# Minimum optical phonon frequency, elastic constant C12 and elastic constant C44 of crystals that contain sulfur

The table below lists the minimum optical phonon frequency, elastic constant C12 and elastic constant C44 of 9 crystals that contain sulfur, calculated with PET-MAD-S 1.6 in UPET 0.3.1.

```
crystal      structure  min. optical phonon at Γ (cm⁻¹)  C12 (GPa)  C44 (GPa)
Zn2Cd2HgS5         R3m                            20.98       49.8       16.8
AlCuSeS            P-4                            53.44       60.6       43.6
Zn2Be2SeS3        P3m1                            56.97       52.2       38.8
MgHgS2            P3m1                            49.56       49.0       14.3
Hg4Te3S          P-4m2                            16.80       23.6       16.3
Zn2Hg4Te3S3       P3m1                            15.08       33.9       14.3
LaSc2S4Cl       P4/mmm                            57.68       60.7        8.5
NbS          NiAs type                           140.53      116.1      158.2
Ti7NbS8          P-6m2                           149.19       68.5      106.2
```

The highest minimum optical phonon frequency in the table belongs to Ti7NbS8, with 149.19 cm⁻¹. The lowest belongs to Zn2Hg4Te3S3, with 15.08 cm⁻¹. In general, the higher the elastic constant C12, the higher the minimum optical phonon frequency, although the trend is not strict. An exception: Zn2Cd2HgS5 has a higher elastic constant C12 than MgHgS2 (49.8 GPa and 49.0 GPa), but the minimum optical phonon frequency of Zn2Cd2HgS5, 20.98 cm⁻¹, is lower than that of MgHgS2, 49.56 cm⁻¹. Of the crystals in the table, 4 contain mercury. Their mean minimum optical phonon frequency is 25.61 cm⁻¹, against 91.56 cm⁻¹ for the others.

The calculations leave open whether each of these crystals can be made. Some exist only on paper.